# Notes on mean nearest-neighbour distance, formation energy and density in crystals that contain cadmium

Table of mean nearest-neighbour distance, formation energy and density, calculated with MACE-MPA-0 in MACE 0.3.16, covering 12 crystals that contain cadmium. Unlike the other columns, the mean atomic mass follows from the formula alone.

```
crystal         structure  mean nearest-neighbour distance (Å)  mean atomic mass (u)  formation energy (eV/atom)  density (g/cm³)
Mg3Zn2CdO6             P1                                2.003                 34.34                     -2.0880              4.4
Be2Cd2TeS3           P3m1                                2.300                 58.33                     -0.5756              4.5
Ba2CdOsO6           Fm-3m                                2.192                 67.33                     -1.9726              7.4
ZnCd2SeS2           I-4m2                                2.502                 72.22                     -0.6710              4.8
MgZn2CdSe4             Cm                                2.532                 72.92                     -0.8206              4.6
Ba4ZnCd3Se4O4          Pm                                2.397                 83.24                     -1.6132              5.6
KCdSb              P4/nmm                                3.216                 91.09                     -0.4176              4.6
In2CdSe4            I-42m                                2.656                 93.99                     -0.5894              5.1
Zn3CdTe4             P3m1                                2.710                102.37                     -0.4828              5.4
CdAg2Sn              P3m1                                2.954                111.72                      0.0484              8.6
CaCdPb              P-62m                                3.122                119.90                     -0.3854              7.0
Cd3Pb          Cu3Au type                                3.307                136.11                      0.0505              8.8
```

Most crystals with a higher formation energy have a larger mean nearest-neighbour distance too, but the trend is not strict. Be2Cd2TeS3 goes against this: its formation energy is higher than that of MgZn2CdSe4 (-0.5756 eV/atom against -0.8206 eV/atom), yet its mean nearest-neighbour distance of 2.300 Å is smaller than the 2.532 Å of MgZn2CdSe4. The highest formation energy in the table is that of Cd3Pb (0.0505 eV/atom), the lowest that of Mg3Zn2CdO6 (-2.0880 eV/atom).